Results for crystals that contain nitrogen: band gaps

The table below lists the band gaps of 10 crystals that contain nitrogen, as calculated with LDA in GPAW 26.7.0 with local orbitals. Structural relaxation was carried out earlier with r2SCAN, and the relaxed structures served as input for these calculations. The mean atomic mass is not a calculated result. It follows directly from the chemical formula.

\begin{tabular}{lrrr}
\hline
crystal & structure & mean atomic mass (u) & band gap (eV) \\
\hline
AlGa3SbN3 & Pmm2 & 50.0 & 0.0 \\
ZrTiCN & P4/mmm & 41.3 & 0.0 \\
Sc3Al2InN6 & Amm2 & 32.3 & 1.4 \\
Sc5GaN6 & P-6m2 & 31.5 & 0.9 \\
GaAlN2 & I-42d & 31.2 & 3.0 \\
TiN & zinc blende & 30.9 & 0.0 \\
Sc3Al2GaN6 & Amm2 & 28.5 & 1.4 \\
GaAl3N4 & P3m1 & 25.8 & 3.5 \\
GaAl3N4 & Pm & 25.8 & 3.6 \\
AlGa2B3N6 & Cm & 23.6 & 3.0 \\
\hline
\end{tabular}

The comparison of Sc5GaN6 with GaAlN2 shows that nearly equal mean atomic mass (31.5 u against 31.2 u) can come with a clearly different band gap (0.9 eV against 3.0 eV). Across the table, crystals with a higher mean atomic mass mostly have a smaller band gap, although the link is not strict.

One exception is Sc3Al2InN6 compared with TiN. Although the mean atomic mass of Sc3Al2InN6 is higher, at 32.3 u against 30.9 u, its band gap of 1.4 eV is larger than the 0.0 eV of TiN. For the 7 entries that contain aluminium, the band gap averages 2.3 eV, compared with 0.3 eV for all other entries.